The calculations used PET-MAD-S 1.6 in UPET and cover 7 crystals of space group P-3m1. For each, the table gives the volume per atom and elastic constant C11.

\begin{tabular}{lrr}
\hline
crystal & volume per atom (Å³) & C11 (GPa) \\
\hline
SrSn2Sb2 & 33.67 & 46 \\
InAu3Pd4 & 19.39 & 96 \\
Si2Sn & 24.79 & 119 \\
InAuPd2Sn2 & 20.01 & 120 \\
MgAl2AgAu2 & 16.87 & 177 \\
Hf2TiSi3 & 17.88 & 193 \\
Zr4Al2CN & 16.89 & 258 \\
\hline
\end{tabular}

Across the table, the volume per atom spans from 16.87 Å³ for MgAl2AgAu2 up to 33.67 Å³ for SrSn2Sb2. In most cases, the crystals with the higher elastic constant C11 have the smaller volume per atom. A departure from this pattern appears for Si2Sn and InAu3Pd4. The elastic constant C11 is higher for Si2Sn (119 GPa) than for InAu3Pd4 (96 GPa), yet the volume per atom is larger for Si2Sn (24.79 Å³) than for InAu3Pd4 (19.39 Å³).